Results for point defects in crystals that contain copper: change in volume per atom and distance to the site's neighbours

Every value in the table below is a calculated one: LAMMPS was used with EAM to obtain the change in volume per atom and distance to the site's neighbours of 12 point defects in crystals that contain copper.

<table>
<tr><th>crystal</th><th>crystal structure</th><th>defect</th><th>change in volume (%)</th><th>mean distance to neighbours (Å)</th></tr>
<tr><td>Co2Cu</td><td>P2/m</td><td>25% Pd</td><td>2.88</td><td>2.560</td></tr>
<tr><td>Ti3Cu</td><td>Cu3Au type</td><td>W-doped, cell of 32 atoms</td><td>-0.18</td><td>2.833</td></tr>
<tr><td>Al5Cu3</td><td>Pm</td><td>16.7% Ag</td><td>1.93</td><td>2.803</td></tr>
<tr><td>Ni7Cu</td><td>Fm-3m</td><td>Al-doped, cell of 32 atoms</td><td>1.07</td><td>2.543</td></tr>
<tr><td>Cu3Au</td><td>P-6m2</td><td>11.1% Pt</td><td>-0.86</td><td>2.682</td></tr>
<tr><td>NiCu8Pt3</td><td>Pmmm</td><td>12.5% Co</td><td>0.14</td><td>2.538</td></tr>
<tr><td>Al2Cu</td><td>antifluorite</td><td>25% Co</td><td>-0.29</td><td>2.533</td></tr>
<tr><td>CoCu</td><td>P-3m1</td><td>8.33% Ag</td><td>2.41</td><td>2.593</td></tr>
<tr><td>Cu3Ag</td><td>P4/mmm</td><td>8.33% Au, −2% biaxial strain in the (001) plane</td><td>2.07</td><td>2.699</td></tr>
<tr><td>CoCu5</td><td>P-3m1</td><td>5% Pd</td><td>1.26</td><td>2.573</td></tr>
<tr><td>CuAu</td><td>P4/mmm</td><td>6.25% Ag</td><td>1.37</td><td>2.787</td></tr>
<tr><td>Ni2Cu3</td><td>R-3m</td><td>25% Pt</td><td>2.87</td><td>2.599</td></tr>
</table>

If you compare the distance to the site's neighbours with the change in volume per atom crystal by crystal, no clear trend appears. Of all the crystals in the table, W-doped Ti3Cu has the largest distance to the site's neighbours, at 2.833 Å, and Al2Cu with 25% Co the smallest distance to the site's neighbours, at 2.533 Å. Averaged over the 3 crystals that contain nickel, the distance to the site's neighbours is 2.560 Å. For the remaining crystals the average is 2.674 Å.